**Notes on substitution energy, change in volume per atom and distance to the site's neighbours in lead-doped crystals**

Table of substitution energy, change in volume per atom and distance to the site's neighbours, calculated with PBE in VASP, covering 10 lead-doped crystals.

| crystal | crystal structure | defect | substitution energy (eV) | change in volume (%) | mean distance to neighbours (Å) |
|---|---|---|---|---|---|
| ZrSe | NiAs type | Pb-doped, cell of 36 atoms | 3.226 | 2.506 | 2.962 |
| Al3Ag | C2/m | Pb-doped, cell of 36 atoms | 1.132 | 2.623 | 3.035 |
| AlGa5As6 | P3m1 | Pb-doped, cell of 36 atoms | 1.442 | 2.808 | 2.762 |
| Mg2Cd | Cmcm | Pb-doped, cell of 36 atoms | 0.344 | 1.754 | 3.237 |
| ZrHfTi2N4 | P2/m | Pb-doped, cell of 32 atoms | 7.624 | 3.112 | 2.441 |
| GaNi | CsCl type | Pb-doped, cell of 32 atoms | 2.303 | 3.270 | 2.680 |
| GaInP2 | P-4m2 | Pb-doped, cell of 32 atoms | 1.614 | 1.604 | 2.696 |
| Al2Ga3N5 | I-4m2 | Pb-doped, cell of 50 atoms | 4.250 | 2.373 | 2.255 |
| GaInCu2O4 | P-3m1 | Pb-doped, cell of 32 atoms | 2.394 | 5.649 | 2.341 |
| Sb | R-3m | Pb-doped, cell of 32 atoms | 0.114 | -0.025 | 3.048 |

In crystals whose distance to the site's neighbours is larger, the substitution energy is mostly lower. Pb-doped ZrSe goes against this: its distance to the site's neighbours is larger than that of Pb-doped GaNi (2.962 Å against 2.680 Å), yet its substitution energy of 3.226 eV is higher than the 2.303 eV of Pb-doped GaNi. For the 5 entries that contain gallium, the mean distance to the site's neighbours comes to 2.547 Å, against 2.945 Å for the others.

Defects are neutral. Energies refer to atoms exchanged with the pure elements.